**Results on change in volume per atom, substitution energy, maximum atomic spin moment and maximum gap near the Fermi level for point defects in crystals that contain fluorine**

Calculations with the unnamed plane-wave code at the r2SCAN level have now been completed for 6 point defects in crystals that contain fluorine, and the table gives their change in volume per atom, substitution energy, maximum atomic spin moment and maximum gap near the Fermi level.

| crystal | crystal structure | defect | change in volume (%) | substitution energy (eV) | max. spin moment of an atom (μB) | max. gap near the Fermi level (eV) |
|---|---|---|---|---|---|---|
| MgInAg2F7 | Imma | Cd-doped, cell of 44 atoms | -0.8 | 2.5 | 0.32 | 1.98 |
| MgRhF6 | R-3 | Bi-doped, cell of 32 atoms | 4.0 | -1.8 | 0.63 | 1.71 |
| Ca3PbF8 | P4/mmm | Au-doped, cell of 48 atoms | -1.4 | 5.8 | 0.63 | 3.87 |
| KZnF3 | cubic perovskite | Cu-doped, cell of 40 atoms | -0.3 | 2.7 | 0.75 | 2.88 |
| LiF | rock salt | O-doped, cell of 54 atoms | 0.5 | 5.0 | 0.77 | 8.38 |
| CaF2 | fluorite | Mn-doped, cell of 24 atoms | -1.9 | 4.3 | 4.58 | 5.00 |

Among these crystals, O-doped LiF has the largest maximum gap near the Fermi level (8.38 eV) and Bi-doped MgRhF6 the smallest (1.71 eV). Crystals with a larger maximum gap near the Fermi level mostly have a higher substitution energy as well, though not in every case. The trend does not hold for O-doped LiF and Au-doped Ca3PbF8. Although O-doped LiF has the larger maximum gap near the Fermi level (8.38 eV against 3.87 eV), its substitution energy is lower: 5.0 eV against 5.8 eV. Each defect is neutral, and its energy is for atoms exchanged with the pure elements.